Listed here are 10 crystals of space group Pm-3m together with their Poisson's ratio and density, each obtained from a PBEsol calculation in VASP 6.6.1.

| crystal | Poisson's ratio | density (g/cm³) |
|---|---|---|
| NaLi3H4 | 0.12 | 1.0 |
| Y3AlC | 0.19 | 4.5 |
| Sr4TeS3 | 0.24 | 4.1 |
| Ba3GeO | 0.24 | 5.6 |
| YSc3Sb4 | 0.27 | 5.8 |
| Li3AgBr4 | 0.31 | 4.4 |
| NiIr3Si8 | 0.38 | 8.1 |
| LiAg3Br4 | 0.38 | 6.0 |
| ZnCu3O4 | 0.39 | 7.2 |
| Al8Pt5Ru3 | 0.40 | 11.3 |

Of the crystals in the table, Al8Pt5Ru3 has the highest Poisson's ratio, at 0.40, and NaLi3H4 has the lowest, at 0.12. Crystals with a higher Poisson's ratio tend to have a higher density as well, though the trend is not strict. Compare Li3AgBr4 with Ba3GeO. The former has the higher Poisson's ratio, 0.31 against 0.24, but its density is lower, 4.4 g/cm³ against 5.6 g/cm³.